**Calculated change in volume per atom and distance to the site's neighbours, point defects in crystals that contain tin**

The table lists change in volume per atom and distance to the site's neighbours for 11 point defects in crystals that contain tin. We compute all values with PBEsol in GPAW.

| crystal | crystal structure | defect | change in volume (%) | mean distance to neighbours (Å) |
|---|---|---|---|---|
| Cu2ZnSnS4 | I-4 | Al-doped, −1.6% biaxial strain in the (001) plane, cell of 32 atoms | 0.718 | 2.2844 |
| SiSn | P3m1 | 6.25% Al | 0.696 | 2.5533 |
| Rb2SnBr6 | Fm-3m | Cs-doped, cell of 36 atoms | 0.660 | 3.7925 |
| Cd3SnS4 | Cmmm | 12.5% As | 0.050 | 2.7268 |
| Ge3Sn | P3m1 | 12.5% In | -0.174 | 2.5863 |
| SiGeSn2 | Pmm2 | 6.25% As | -0.664 | 2.6109 |
| SnPbSeS | Pmm2 | 12.5% P | -0.690 | 2.8792 |
| SnTe | rock salt | Ga-doped, cell of 32 atoms | -0.765 | 3.0957 |
| SiGe5Sn2 | P3m1 | As-doped, cell of 32 atoms | -0.865 | 2.5054 |
| CdCu2SnSe4 | I-42m | V-doped, cell of 32 atoms | -1.970 | 2.3670 |
| GeSnSeS | R3m | 14.3% P | -2.396 | 2.7058 |

For the change in volume per atom, Al-doped Cu2ZnSnS4 leads the table with 0.718 %, and GeSnSeS with 14.3% P comes last with -2.396 %. The distance to the site's neighbours does not follow the change in volume per atom in any clear way here. Averaged over the 3 crystals that contain selenium, the change in volume per atom is -1.685 %, against -0.043 % for the rest.